Computed mean nearest-neighbour distance, band gap and formation energy for crystals that contain sulfur

Calculation setup: PBEsol, code GPAW. The table gives mean nearest-neighbour distance, band gap and formation energy for 12 crystals that contain sulfur. Unlike the other columns, mean atomic mass follows from the formula and was not calculated.

| crystal | structure | mean nearest-neighbour distance (Å) | mean atomic mass (u) | band gap (eV) | formation energy (eV/atom) |
|---|---|---|---|---|---|
| Ta2S5 | Cmmm | 2.373 | 75 | 0.00 | −0.6657 |
| MgCo2S4 | spinel | 2.275 | 39 | 0.64 | −0.7265 |
| ZnGa2S4 | Cccm | 2.360 | 48 | 0.32 | −0.4672 |
| Sr6CSN2 | P4/mmm | 2.675 | 60 | 0.00 | −0.3568 |
| Mg2SeSO8 | Amm2 | 1.644 | 24 | 3.63 | −1.7418 |
| Ba2Li2CS | P-6m2 | 2.599 | 55 | 0.43 | −0.3872 |
| YS | rock salt | 2.727 | 60 | 0.00 | −2.1672 |
| CdHgS2 | Ima2 | 2.528 | 94 | 0.20 | −0.4298 |
| Al3GaTeSeS2 | P1 | 2.370 | 53 | 1.53 | −0.5585 |
| KYSO | Pmm2 | 2.399 | 44 | 1.59 | −2.0938 |
| CdHg2Te2S | P3m1 | 2.670 | 133 | 0.00 | −0.2427 |
| CuPS2 | Amm2 | 2.349 | 40 | 0.00 | 0.0780 |

Crystals with a larger mean nearest-neighbour distance tend to have a higher mean atomic mass as well, though not without exceptions. The tendency breaks for Ba2Li2CS and Ta2S5. Although the mean nearest-neighbour distance of Ba2Li2CS (2.599 Å) is larger than that of Ta2S5 (2.373 Å), the mean atomic mass of Ba2Li2CS (55 u) is lower than that of Ta2S5 (75 u). Another case of this kind concerns Sr6CSN2 and CdHgS2. Of the two, Sr6CSN2 has the larger mean nearest-neighbour distance, 2.675 Å as opposed to 2.528 Å, whereas its mean atomic mass is lower: 60 u against 94 u for CdHgS2. The mean nearest-neighbour distance of YS is the largest in the set (2.727 Å), and that of Mg2SeSO8 is the smallest (1.644 Å). The mean nearest-neighbour distance of Sr6CSN2 (2.675 Å) is close to that of CdHg2Te2S (2.670 Å). Their mean atomic mass values, 60 u and 133 u, are not.